The table summarizes the change in volume per atom and distance to the site's neighbours computed for 14 point defects in crystals that contain selenium, using the PBEsol method as implemented in VASP 6.6.1.

```
crystal       crystal structure                                                              defect  change in volume (%)  mean distance to neighbours (Å)
Sn2Pb3Se4S                  R3m                                                               25% P                  -4.1                             2.86
GeSnSeS                     R3m                                                             14.3% P                  -2.4                             2.71
TlBiSe2                    R-3m  Hg-doped, +2% biaxial strain in the (0001) plane, cell of 28 atoms                  -2.0                             3.12
InAgSe2                    P3m1                                           P-doped, cell of 36 atoms                  -1.0                             2.38
Ca2TeSe                  P4/mmm                                           S-doped, cell of 32 atoms                  -0.6                             2.97
Cd4Te3Se                   Amm2                                                            12.5% Ga                  -0.3                             2.72
CdHgTeSe                   Pmm2                                                            12.5% Sb                  -0.3                             2.72
Ga2HgSe4                    I-4                                          Cd-doped, cell of 35 atoms                   0.0                             2.64
TeSe                         C2                                                            5.56% Br                   0.1                             3.11
Te2Se                        C2                                          Br-doped, cell of 24 atoms                   0.4                             3.01
Na4Ag4Te2SeS               I4mm                                          Mn-doped, cell of 24 atoms                   0.7                             2.94
Pb2SeS                   P4/mmm                    25% Br, +0.75% biaxial strain in the (001) plane                   1.2                             3.15
AgBiSe2                    R-3m                                                              25% Sb                   2.9                             2.97
TiSn3Se4S4                   Cm                                                             12.5% P                   3.1                             2.39
```

The upper end of the change in volume per atom range is occupied by TiSn3Se4S4 with 12.5% P (3.1 %) and the lower end by Sn2Pb3Se4S with 25% P (-4.1 %). Within this table, the distance to the site's neighbours shows no systematic dependence on the change in volume per atom.